### Data on minimum direct gap and electron affinity for films that contain zinc

This table contains calculated minimum direct gap and electron affinity for 13 films that contain zinc. Method: PBE+D3(BJ). Program: SIESTA. The crystal structures were relaxed beforehand with PBE.

```
crystal	crystal structure	film	minimum direct gap (eV)	electron affinity (eV)
Mg3ZnO4(110)	P4/mmm	4.3 Å	2.89	2.358
ZnS(11-20)	R3m	3.8 Å	3.54	2.531
ZnCdTe2(11-20)	P3m1	4.5 Å	2.73	2.816
Zn4CdTeS4(11-20)	R3m	4.0 Å	2.91	3.085
MgZnSe2(10-10)	P6_3mc	3.6 Å	2.74	3.253
ZnSiN2(100)	Pna2_1	10.6 Å	2.09	3.266
Zn3CdS4(11-20)	P3m1	5.9 Å	2.66	3.346
Mg2ZnTe2S(11-20)	P3m1	6.5 Å	2.25	3.374
Zn2SeS(11-20)	P3m1	7.9 Å	2.63	3.481
ZnCd2Te3(100)	I-4m2	6.8 Å	1.67	3.541
MgZnO2(11-20)	R-3m	7.6 Å	0.79	3.820
Mg2ZnCdO4(11-20)	R3m	6.2 Å	1.23	3.869
ZnCd2Se3(100)	I-4m2	8.5 Å	1.61	4.136
```

- The table shows a tendency for the electron affinity to be smaller in crystals whose minimum direct gap is larger.
- The tendency does not hold in every case. Compare Zn2SeS(11-20) and ZnSiN2(100): the former has the larger minimum direct gap (2.63 eV against 2.09 eV), but its electron affinity is larger (3.481 eV against 3.266 eV).
- Minimum direct gap: 1.61 eV (ZnCd2Se3(100)) against 0.79 eV (MgZnO2(11-20)). Electron affinity: 4.136 eV (ZnCd2Se3(100)) against 3.820 eV (MgZnO2(11-20)). Here too the minimum direct gap of ZnCd2Se3(100) is larger and its electron affinity is larger, contrary to the tendency.